### Computed effective electron mass and band gap for crystals that contain silver

For 6 crystals that contain silver, effective electron mass and band gap were calculated with PBE+D3(BJ), using VASP. The results are tabulated below. All structures were relaxed with PBEsol before these calculations. Atomic masses were taken from the formulas. They are not calculation output.

```
crystal       structure  mean atomic mass (u)  electron mass (mₑ)  band gap (eV)
Na3Ag2Cl5          Immm                    46               0.361            2.0
NaLiAg6I8         F-43m                   106               0.221            1.9
Li2Ga4CuAgS8       Amm2                    45               0.224            1.2
Ag8S3O            F-43m                    81               0.389            1.2
LiInAg6S4          I222                    75               1.230            1.1
Ag8SO3            F-43m                    79               0.450            0.4
```

At the top of the effective electron mass range is LiInAg6S4 with 1.230 mₑ. At the bottom is NaLiAg6I8 with 0.221 mₑ. The table shows band gap falling as effective electron mass rises. Crystals with a larger effective electron mass mostly have a smaller band gap. An exception: Na3Ag2Cl5 has a larger effective electron mass than NaLiAg6I8 (0.361 mₑ, 0.221 mₑ), while its band gap of 2.0 eV is larger than the 1.9 eV of NaLiAg6I8. NaLiAg6I8 and Li2Ga4CuAgS8 have nearly the same effective electron mass (0.221 mₑ, 0.224 mₑ) but clearly different band gap (1.9 eV, 1.2 eV).